# Density of states near the Fermi level and work function across films with (11-20) faces

Take 6 films with (11-20) faces. Their density of states near the Fermi level and work function, as listed below, were obtained from PW91 calculations in SIESTA. All structures had already been relaxed with PBEsol. The values here were calculated on those structures.

```
crystal        crystal structure   film  DOS within 0.2 eV of the Fermi level (states/eV per atom)  work function (eV)
FeMo2(11-20)           CdI2 type  4.3 Å                                                       1.21                 4.3
ZrTiC(11-20)                 R3m  4.8 Å                                                       1.04                 2.6
HfWC(11-20)                 P3m1  6.2 Å                                                       0.59                 3.0
ZrHfC2(11-20)              P-6m2  6.7 Å                                                       0.57                 3.1
CoPtO2(11-20)               R-3m  8.4 Å                                                       0.54                 4.5
PtTeSe(11-20)               P3m1  5.9 Å                                                       0.31                 5.1
```

- In the table, FeMo2(11-20) has the highest density of states near the Fermi level. That value is 1.21 states/eV per atom. At the other end sits PtTeSe(11-20), with 0.31 states/eV per atom.
- The work function and the density of states near the Fermi level tend to go opposite ways. A larger work function usually comes with a lower density of states near the Fermi level. There can be exceptions.
- Not every pair follows this. For FeMo2(11-20), the work function is 4.3 eV, above the 3.0 eV of HfWC(11-20). But the density of states near the Fermi level of FeMo2(11-20) is 1.21 states/eV per atom, which is higher than the 0.59 states/eV per atom of HfWC(11-20).